**A table of density of states near the Fermi level and distance to the site's neighbours for point defects in crystals that contain niobium**

For each of 18 point defects in crystals that contain niobium, the table shows the density of states near the Fermi level and distance to the site's neighbours. These are calculated values (r2SCAN, VASP 6.6.1).

```
crystal	crystal structure	defect	DOS within 0.4 eV of the Fermi level (states/eV per atom)	mean distance to neighbours (Å)
NbW2Mo3C6	P3m1	5.56% B	0.313	2.247
ZrHf4NbN6	P3m1	25% Pb	0.276	3.103
TiNbN2	Pmm2	25% C	0.627	2.213
TaNbC2	P-3m1	25% Sb	0.344	2.245
TaNb4N5	P-6m2	20% C	0.306	2.226
Ti3NbN4	Cmmm	12.5% C	0.386	2.115
Ta3Nb3CN5	P4mm	20% Se	0.392	2.727
NbSeS	–	25% P, sheet	0.635	2.452
TiNbSi4	Amm2	25% Ge	0.396	2.626
TiNbPb2O6	P4/mmm	16.7% N	0.001	2.174
HfTaNbC3	P3m1	Sc-doped, cell of 24 atoms	0.242	2.285
TaNbVC3	P3m1	Mo-doped, cell of 24 atoms	0.379	2.183
Nb2AlC	P6_3/mmc	Ga-doped, cell of 32 atoms	0.343	2.981
Nb3Pb	Pm-3n	Al-doped, cell of 32 atoms	1.087	2.880
Nb3As	Pm-3n	25% Ge	0.799	2.867
HfNb2Mo3N6	P-6m2	4.17% C	0.404	2.181
TiNb3Mo2C3	P3m1	8.33% N	0.499	2.148
Ti2NbN3	Pmmm	8.33% C	0.421	2.116
```

The density of states near the Fermi level is highest for Al-doped Nb3Pb (1.087 states/eV per atom) and lowest for TiNbPb2O6 with 16.7% N (0.001 states/eV per atom). The distance to the site's neighbours does not follow the density of states near the Fermi level in any clear way.